Using PBEsol in VASP 6.6.1, we computed the entropy at 298 K and elastic constant C12 of 17 crystals that contain cadmium. The table summarizes what came out.

| crystal | structure | entropy at 298 K (J/(K·mol of atoms)) | C12 (GPa) |
|---|---|---|---|
| CdS | wurtzite | 36 | 52.70 |
| CdPb2S3 | P-3m1 | 42 | 51.32 |
| MgCdTe2 | P-4m2 | 43 | 23.71 |
| Zn2CdSe3 | I-4m2 | 39 | 31.52 |
| CdSnSe2 | R-3m | 46 | 46.03 |
| MgCdS2 | P3m1 | 31 | 51.36 |
| BeCd2Se3 | I-4m2 | 36 | 32.19 |
| Ga2CdSe4 | I-4 | 38 | 23.14 |
| MgCd3S4 | P-4m2 | 34 | 38.34 |
| AlInCdSe4 | I-4 | 38 | 26.20 |
| CdHgO2 | R-3m | 31 | 56.39 |
| CdHgTeSe | R3m | 48 | 37.01 |
| CsCdF3 | cubic perovskite | 37 | 38.33 |
| ZnBeCdTe3 | P3m1 | 39 | 31.62 |
| Cd3HgSe4 | P-43m | 45 | 46.47 |
| CaCd2As2 | P-3m1 | 40 | 39.74 |
| CdS | NiAs type | 39 | 68.39 |

The highest elastic constant C12 in the table belongs to CdS (NiAs type), and the lowest elastic constant C12 belongs to Ga2CdSe4. Knowing the elastic constant C12 of a crystal in this set does not tell you much about its entropy at 298 K.

Splitting the table by whether the crystals contain sulfur gives a mean elastic constant C12 of 52.42 GPa for those 5 crystals and 36.03 GPa for the rest. CdPb2S3 and MgCdS2 have nearly the same elastic constant C12 (51.32 GPa and 51.36 GPa), but clearly different entropy at 298 K: 42 J/(K·mol of atoms) against 31 J/(K·mol of atoms).